6 crystals of three elements. Columns: effective electron mass and band gap. Values calculated with PBE, run in FLEUR MaX-R8.1. Relaxation was done separately, with PBEsol. The mean atomic mass column comes from the formula, not from the calculations.

| crystal | structure | mean atomic mass (u) | electron mass (mₑ) | band gap (eV) |
|---|---|---|---|---|
| KMgF3 | cubic perovskite | 24.08 | 0.517 | 7.331 |
| MgPbSe2 | R-3m | 97.36 | 0.250 | 0.737 |
| AlBN2 | Pmc2_1 | 16.45 | 0.700 | 4.073 |
| AlGa2N3 | I-4m2 | 34.74 | 0.215 | 2.451 |
| KBiS2 | R-3m | 78.05 | 0.250 | 1.503 |
| YAlO3 | I4/mcm | 32.78 | 0.640 | 3.713 |

In most rows a larger band gap goes with a lower mean atomic mass. Exception: KMgF3 has the larger band gap (7.331 eV vs 4.073 eV for AlBN2), but its mean atomic mass is higher (24.08 u vs 16.45 u). KMgF3 has the largest band gap in the table, 7.331 eV. MgPbSe2 has the smallest, 0.737 eV.